**Maximum shift of a host atom, defect formation energy and density of states near the Fermi level of point defects in crystals that contain hafnium**

Listed below are 16 point defects in crystals that contain hafnium together with their maximum shift of a host atom, defect formation energy and density of states near the Fermi level. All values were calculated with PBE using the unnamed plane-wave code.

| crystal | crystal structure | defect | max. shift of a host atom (Å) | defect formation energy (eV) | DOS within 0.4 eV of the Fermi level (states/eV per atom) |
|---|---|---|---|---|---|
| YZr2Hf | P3m1 | Hf interstitial, cell of 49 atoms | 2.41 | 2.68 | 1.117 |
| HfPdBi | I4mm | Bi-on-Hf antisite, cell of 27 atoms | 0.26 | 1.06 | 0.586 |
| ZrHfTi2W8 | P3m1 | Zr-on-Ti antisite (next to 1 Hf, 3 Ti and 12 W), cell of 36 atoms | 0.02 | -0.51 | 0.579 |
| Hf3ZnN | Cmcm | Zn interstitial, cell of 31 atoms | 0.59 | 2.96 | 0.561 |
| HfNb2VC4 | R3m | C vacancy (next to 3 Hf and 3 Nb), cell of 31 atoms | 0.07 | 0.88 | 0.414 |
| HfTiSi2 | P2_1/m | Hf interstitial, cell of 33 atoms | 2.98 | 4.66 | 0.389 |
| Hf2W2C3 | R-3m | C-on-Hf antisite, cell of 28 atoms | 0.22 | 1.91 | 0.366 |
| ZrHfNbN3 | Imm2 | Nb-on-Hf antisite, cell of 30 atoms | 0.13 | 1.37 | 0.347 |
| HfN | rock salt | N vacancy, cell of 31 atoms | 0.03 | 2.90 | 0.330 |
| ScHf3Al12 | P4mm | Sc-on-Hf antisite (site 2 of 3), cell of 32 atoms | 0.04 | -0.20 | 0.285 |
| ZrHf3N4 | Imm2 | Hf vacancy (site 1 of 2), cell of 39 atoms | 0.12 | 3.48 | 0.270 |
| Zr2Hf3N5 | R-3m | Zr vacancy, cell of 29 atoms | 0.09 | 2.31 | 0.269 |
| Hf4CN3 | Cmmm | C-on-N antisite (site 2 of 2), cell of 32 atoms | 0.03 | 1.10 | 0.257 |
| Hf3NbC4 | R-3m | Nb-on-Hf antisite (site 1 of 2), cell of 32 atoms | 0.03 | 0.73 | 0.241 |
| HfWN2 | P-6m2 | N interstitial, cell of 37 atoms | 0.15 | 3.07 | 0.120 |
| Ba3HfPb2O9 | P4/mmm | Hf-on-Ba antisite (site 2 of 2), cell of 30 atoms | 0.53 | 3.85 | 0.110 |

For the Hf interstitial in HfTiSi2, a maximum shift of a host atom of 2.98 Å is calculated, which is the largest in the table. The smallest maximum shift of a host atom is that of the Zr-on-Ti antisite in ZrHfTi2W8, 0.02 Å. When the crystals are compared by maximum shift of a host atom, those with the larger values are mostly found to have a higher defect formation energy too. The Bi-on-Hf antisite in HfPdBi and the N vacancy in HfN go against this. Although the maximum shift of a host atom of the Bi-on-Hf antisite in HfPdBi (0.26 Å) is larger than that of the N vacancy in HfN (0.03 Å), a lower defect formation energy is obtained for the Bi-on-Hf antisite in HfPdBi: 1.06 eV against 2.90 eV. All defects are taken as neutral. Their energies are given for atoms exchanged with the pure elements.